Each row is one of 7 tungsten-doped crystals that contain oxygen. The columns give substitution energy and gap between filled and empty levels. Every value was calculated with PBE, using CP2K.

```
crystal    crystal structure                     defect  substitution energy (eV)  gap between filled and empty levels (eV)
Sc2AlInO6                 R3  W-doped, cell of 40 atoms                      1.11                                       1.0
TaNbB2O8               I-4m2  W-doped, cell of 48 atoms                      3.86                                       0.6
Li2TaNbO6               Amm2  W-doped, cell of 40 atoms                      3.25                                       0.5
TaSbO5                    Pm  W-doped, cell of 28 atoms                     -5.53                                       0.0
LiTaO3                   R3c  W-doped, cell of 40 atoms                      3.55                                       0.0
LiNbO3                   R3c  W-doped, cell of 40 atoms                      2.16                                       0.0
Al2GaInO6                 R3  W-doped, cell of 40 atoms                      1.89                                       0.0
```

In this set, the gap between filled and empty levels does not follow the substitution energy in any clear way. Of the crystals listed, 3 contain niobium. On average, their substitution energy is 3.09 eV. For the others it is 0.25 eV. At the top of the substitution energy range is W-doped TaNbB2O8, with 3.86 eV. At the bottom is W-doped TaSbO5, with -5.53 eV.

Each defect is neutral. Its energy counts atoms as exchanged with the pure elements.